## Table of formation energy and mean nearest-neighbour distance across crystals that contain silicon

The following table gives calculated formation energy and mean nearest-neighbour distance for 10 crystals that contain silicon. The calculations used PBEsol and were carried out in VASP 6.6.1. The mean atomic mass is listed for reference only. It is taken from the formula and was not calculated.

```
crystal                mean atomic mass (u)  formation energy (eV/atom)  mean nearest-neighbour distance (Å)
Si4Sn3C9 (P3m1)                        36.0                       0.996                               1.8509
Si5Ge6Sn (P3m1)                        57.9                       0.061                               2.4207
CuSi2P3 (Imm2)                         35.4                      -0.229                               2.2299
Nb4Zn2Al6AgSi3 (Pmm2)                  53.5                      -0.308                               2.6236
Ni3Si (Fm-3m)                          51.0                      -0.446                               2.3860
TaMoSi (Fmmm)                         101.7                      -0.455                               2.5521
VCo2NiSi2 (P2_1/m)                     47.3                      -0.575                               2.2881
NiPt7Si5Ge3 (Pm)                      111.4                      -0.627                               2.4137
PtIrSiGe (P2_1/m)                     122.0                      -0.629                               2.4247
Ti3W2Si3 (P6_3/mcm)                    74.4                      -0.633                               2.5326
```

- Of the crystals listed, Si4Sn3C9 has the highest formation energy (0.996 eV/atom) and Ti3W2Si3 has the lowest formation energy (-0.633 eV/atom).
- The table shows an inverse tendency between formation energy and mean atomic mass. A higher formation energy mostly comes with a lower mean atomic mass.
- A counterexample: Si5Ge6Sn (formation energy 0.061 eV/atom, mean atomic mass 57.9 u) and VCo2NiSi2 (formation energy -0.575 eV/atom, mean atomic mass 47.3 u). The formation energy of Si5Ge6Sn is higher, yet its mean atomic mass is higher.
- NiPt7Si5Ge3 and Ti3W2Si3 are a further exception. The formation energy is higher for NiPt7Si5Ge3 (-0.627 eV/atom) than for Ti3W2Si3 (-0.633 eV/atom), but the mean atomic mass does not follow, since 111.4 u for NiPt7Si5Ge3 is higher than 74.4 u for Ti3W2Si3.
- Although the formation energy of PtIrSiGe (-0.629 eV/atom) almost matches that of Ti3W2Si3 (-0.633 eV/atom), the mean atomic mass does not: 122.0 u against 74.4 u.